### Table of density, elastic constant C11 and Debye temperature for crystals of space group R-3m that contain nitrogen

Here we collect 14 crystals of space group R-3m that contain nitrogen. For each, the density, elastic constant C11 and Debye temperature were calculated with MACE-MPA-0, using MACE 0.3.16.

```
crystal     density (g/cm³)  C11 (GPa)  elastic Debye temperature (K)
Hf5B4N               11.452     280.71                          403.1
Zr5SnN8               5.898     258.11                          427.8
YScIn2N4              6.668     284.70                          473.3
GaIn4N5               8.084     299.49                          473.6
Ga3In2N5              7.695     329.66                          526.2
AlIn3N4               7.496     324.89                          528.2
Ti5SnN8               4.933     330.95                          591.7
YSc2GaN4              5.347     326.35                          621.0
Sc2Al2InN5            5.126     394.70                          700.7
Ti4VN5                5.554     420.60                          797.0
Al4InN5               5.220     447.83                          845.4
Ti4AlN5               5.102     413.72                          845.4
Sc3AlN4               4.208     426.38                          886.6
TiSi5N8               3.993     596.02                         1163.3
```

There is a general tendency for the Debye temperature to be lower in crystals whose density is higher. Not every pair follows this. Although Ga3In2N5 has a higher density than Zr5SnN8 (7.695 g/cm³ against 5.898 g/cm³), its Debye temperature is higher (526.2 K against 427.8 K).

Among these crystals, Hf5B4N has the highest density, at 11.452 g/cm³, and TiSi5N8 the lowest density, at 3.993 g/cm³. The 4 crystals that contain titanium have a mean density of 4.896 g/cm³, while the others have a mean of 6.719 g/cm³.